Table contents: maximum shift of a host atom and maximum atomic spin moment of 12 point defects in crystals that contain iron, from PBEsol calculations performed with VASP.

| crystal | crystal structure | defect | max. shift of a host atom (Å) | max. spin moment of an atom (μB) |
|---|---|---|---|---|
| MgFeF4 | Cmmm | Fe vacancy, cell of 23 atoms | 0.201 | 4.1 |
| FeSbO3 | R3c | Fe vacancy, cell of 29 atoms | 0.687 | 3.7 |
| FePt3 | Cu3Au type | Fe vacancy, cell of 31 atoms | 0.011 | 3.2 |
| FePt | P4/mmm | Pt vacancy, cell of 31 atoms | 0.060 | 2.9 |
| FePd | R-3m | Fe-on-Pd antisite, cell of 32 atoms | 0.044 | 2.9 |
| Fe3Pt | Cu3Au type | Pt vacancy, cell of 31 atoms | 0.074 | 2.6 |
| FeCo3 | Cu3Au type | Fe-on-Co antisite, cell of 32 atoms | 0.030 | 2.5 |
| TaFe2 | cubic Laves | Fe-on-Ta antisite, cell of 24 atoms | 0.136 | 2.4 |
| Fe3Sn | P6_3/mmc | Fe vacancy, cell of 23 atoms | 0.137 | 2.3 |
| AlFe3H | Pm-3m | H vacancy, cell of 39 atoms | 0.044 | 2.2 |
| La2AlFeO6 | R-3 | Fe vacancy, cell of 39 atoms | 0.152 | 1.7 |
| FeSi | P2_13 | Si-on-Fe antisite, cell of 32 atoms | 0.160 | 0.4 |

Maximum shift of a host atom and maximum atomic spin moment show no systematic correlation here.